## Films with (110) faces compared by density of states near the Fermi level and surface energy

I ran vdW-DF-cx calculations in SIESTA for 9 films with (110) faces, and the table collects the resulting density of states near the Fermi level and surface energy.

| crystal | crystal structure | film | DOS within 0.2 eV of the Fermi level (states/eV per atom) | surface energy (J/m²) |
|---|---|---|---|---|
| GaBi(110) | zinc blende | 6.7 Å | 0.1 | 0.49 |
| Al(110) | fcc | 14.2 Å | 0.4 | 1.28 |
| YBi(110) | rock salt | 6.6 Å | 0.5 | 1.27 |
| HfRu(110) | CsCl type | 11.3 Å | 0.6 | 2.82 |
| MnNi(110) | CsCl type | 10.3 Å | 0.6 | 2.46 |
| V2MnCo(110) | P4/mmm | 6.1 Å | 0.8 | 3.09 |
| Co3Ni(110) | P4/mmm | 3.4 Å | 1.3 | 3.30 |
| PtRu(110) | P4/mmm | 9.5 Å | 1.4 | 3.08 |
| NiPt(110) | P4/mmm | 13.3 Å | 1.6 | 2.80 |

Crystals with a higher density of states near the Fermi level mostly turn out to have a higher surface energy as well. NiPt(110) and V2MnCo(110) break the pattern. With 1.6 states/eV per atom, NiPt(110) has the higher density of states near the Fermi level (against 0.8 states/eV per atom for V2MnCo(110)), while its surface energy of 2.80 J/m² is lower than the 3.09 J/m² of V2MnCo(110). If I sort the table by surface energy, Co3Ni(110) comes out on top at 3.30 J/m² and GaBi(110) at the bottom at 0.49 J/m².